Listed below are 8 crystals that contain indium with their minimum direct gap and mean nearest-neighbour distance, as obtained from PBEsol calculations in VASP 6.6.1.

| crystal | structure | minimum direct gap (eV) | mean nearest-neighbour distance (Å) |
|---|---|---|---|
| LaInO3 | cubic perovskite | 2.268 | 2.233 |
| Sc3AlIn2N6 | P31m | 1.909 | 2.018 |
| BaHfIn2O6 | P4/mmm | 1.734 | 2.195 |
| CaIn2Se4 | I-4 | 1.693 | 2.643 |
| Sc4InN5 | C2/m | 1.303 | 2.212 |
| AlInHgTe2S2 | C2 | 0.728 | 2.453 |
| GaInCu2O4 | C2/m | 0.685 | 1.894 |
| ScAlIn2As4 | P3m1 | 0.519 | 2.563 |

Among the listed crystals, the mean nearest-neighbour distance of CaIn2Se4 is largest and that of GaInCu2O4 is smallest, with 2.643 Å and 1.894 Å respectively. When the crystals are ordered by mean nearest-neighbour distance, the values of the minimum direct gap show no clear trend. Although the mean nearest-neighbour distance is almost equal for LaInO3 and Sc4InN5, at 2.233 Å and 2.212 Å, the minimum direct gap differs markedly: 2.268 eV for LaInO3 against 1.303 eV for Sc4InN5.